### Calculated band gap, mean nearest-neighbour distance and density across crystals that contain silicon

We computed band gap, mean nearest-neighbour distance and density with SCAN0 in VASP for 6 crystals that contain silicon, and the table gives the results. The mean atomic mass simply comes from the formula and is not an output of the calculations.

```
crystal	band gap (eV)	mean atomic mass (u)	mean nearest-neighbour distance (Å)	density (g/cm³)
Zn2SiSnSb4 (I-4)	1.520	95.6	2.6200	5.5
SiSn (zinc blende)	1.832	73.4	2.5846	4.6
Zn2SiSnAs4 (I-4)	2.257	72.2	2.4076	5.2
Be2SiGeAs4 (I-4)	2.045	52.3	2.2746	4.6
Be2SiGeAs2P2 (P1)	2.169	41.3	2.2105	3.9
Be2SiGeP4 (I-4)	2.381	30.3	2.1885	3.0
```

Of all entries, Be2SiGeP4 has the largest band gap, at 2.381 eV, and Zn2SiSnSb4 the smallest, at 1.520 eV. If you compare crystals two at a time, the one with the larger band gap mostly has the lower mean atomic mass. Look at Zn2SiSnAs4 and Be2SiGeAs4 to see that the rule is not strict: Zn2SiSnAs4 has a larger band gap (2.257 eV against 2.045 eV), but a higher mean atomic mass (72.2 u against 52.3 u). Among the crystals that contain germanium, 3 in number, the mean band gap is 2.198 eV. For the other crystals it is 1.870 eV.